This table summarizes calculated values of mean nearest-neighbour distance, minimum direct gap, electron affinity and ionisation energy for 7 films with (110) faces. Each value comes from r2SCAN, as implemented in the unnamed code.

| crystal | crystal structure | film | mean nearest-neighbour distance (Å) | minimum direct gap (eV) | electron affinity (eV) | ionisation energy (eV) |
|---|---|---|---|---|---|---|
| Cd2SeS(110) | – | 8 Å, S at the surface | 2.593 | 0.75 | 4.69 | 5.43 |
| TiO2(110) | C2/m | 7.2 Å | 1.816 | 3.36 | 4.39 | 7.64 |
| CdS(110) | zinc blende | 14.4 Å | 2.508 | 1.86 | 4.38 | 6.24 |
| InSb(110) | – | 12 Å, Sb at the surface | 2.836 | 0.86 | 3.98 | 4.84 |
| Ga2SbAs(110) | – | 9 Å, As at the surface | 2.518 | 1.01 | 3.96 | 4.84 |
| Bi2SeO6(110) | Ccce | 8.0 Å | 1.885 | 3.14 | 3.73 | 6.87 |
| GaP(110) | zinc blende | 3.8 Å | 2.278 | 2.41 | 3.66 | 5.83 |

The largest mean nearest-neighbour distance in the table belongs to InSb(110) (2.836 Å), and the smallest to TiO2(110) (1.816 Å). Crystals with a larger mean nearest-neighbour distance tend to have a smaller minimum direct gap. Not every pair follows this pattern. Although InSb(110) has a larger mean nearest-neighbour distance than Cd2SeS(110), 2.836 Å versus 2.593 Å, its minimum direct gap of 0.86 eV is larger than that of Cd2SeS(110), which is 0.75 eV.